I ran LDA calculations in PySCF 2.15.1 on 11 crystals that contain iodine to get their minimum direct gaps. The table gives the results. The crystal structures were relaxed beforehand with r2SCAN, not with the method used here. I did not calculate the mean atomic mass. It comes from the chemical formula alone.

\begin{tabular}{lrrr}
\hline
crystal & structure & minimum direct gap (eV) & mean atomic mass (u) \\
\hline
KCaI3 & P4/mbm & 3.377 & 92.0 \\
KSnI2Br & Amm2 & 0.547 & 98.3 \\
Cs2HI & P4/mbm & 2.281 & 98.4 \\
K2SnI6 & P4/mnc & 0.513 & 106.5 \\
K2AgSbI6 & Fm-3m & 1.175 & 106.9 \\
InI & Cmcm & 1.272 & 120.9 \\
CsI & CsCl type & 3.501 & 129.9 \\
Cs2PtI6 & Fm-3m & 0.429 & 135.8 \\
CsPbI3 & Pnma & 2.355 & 144.2 \\
CsPbI3 & P4/mbm & 1.320 & 144.2 \\
TlI & CsCl type & 1.823 & 165.6 \\
\hline
\end{tabular}

In this set the minimum direct gap is smallest for Cs2PtI6 (0.429 eV) and largest for CsI (3.501 eV). I see no clear relation between the minimum direct gap and the mean atomic mass in this table.